Listed below are the density of states near the Fermi level, surface energy and mean nearest-neighbour distance of 12 films that contain zirconium. All values were calculated with PBEsol in Quantum ESPRESSO.

```
crystal        crystal structure   film  DOS within 0.2 eV of the Fermi level (states/eV per atom)  surface energy (J/m²)  mean nearest-neighbour distance (Å)
Zr2VCN2(010)                Imm2  6.7 Å                                                       0.31                  1.369                               2.1373
ZrTi3N4(110)              P4/mmm  8.6 Å                                                       0.45                  1.433                               2.0364
ZrPtSi2(100)              Pmn2_1  4.1 Å                                                       0.46                  1.482                               2.4983
ZrTi2N3(010)                Immm  8.7 Å                                                       0.48                  1.507                               2.0802
ZrAg(110)                 P4/nmm  4.9 Å                                                       1.10                  1.600                               2.8087
Zr2HfN3(010)                Immm  4.5 Å                                                       0.39                  1.685                               2.2044
ZrTiSiGe(010)             P2_1/m  7.4 Å                                                       0.65                  1.874                               2.5434
ZrTa2(100)                I4/mmm  5.0 Å                                                       1.06                  2.172                               2.7560
Zr2Si(101)                I4/mcm  6.2 Å                                                       1.06                  2.186                               2.7029
ZrSi(100)                   Pnma  6.9 Å                                                       0.56                  2.560                               2.5461
ZrHfN2(100)                 Pmmn  6.3 Å                                                       0.64                  2.770                               2.1270
Zr5CN4(100)                 C2/m  4.7 Å                                                       0.49                  2.976                               2.0954
```

In the table, the highest density of states near the Fermi level belongs to ZrAg(110) (1.10 states/eV per atom) and the lowest density of states near the Fermi level to Zr2VCN2(010) (0.31 states/eV per atom). Where the density of states near the Fermi level is higher, the mean nearest-neighbour distance is mostly larger as well. Against this tendency, ZrTi2N3(010) has a higher density of states near the Fermi level than Zr2VCN2(010) (0.48 states/eV per atom and 0.31 states/eV per atom) and still a smaller mean nearest-neighbour distance (2.0802 Å and 2.1373 Å). ZrHfN2(100) is a further exception: its density of states near the Fermi level is higher than that of ZrPtSi2(100) (0.64 states/eV per atom vs. 0.46 states/eV per atom), yet its mean nearest-neighbour distance is smaller than that of ZrPtSi2(100) (2.1270 Å vs. 2.4983 Å). The mean density of states near the Fermi level is 0.46 states/eV per atom for the 6 crystals that contain nitrogen and 0.82 states/eV per atom for the others.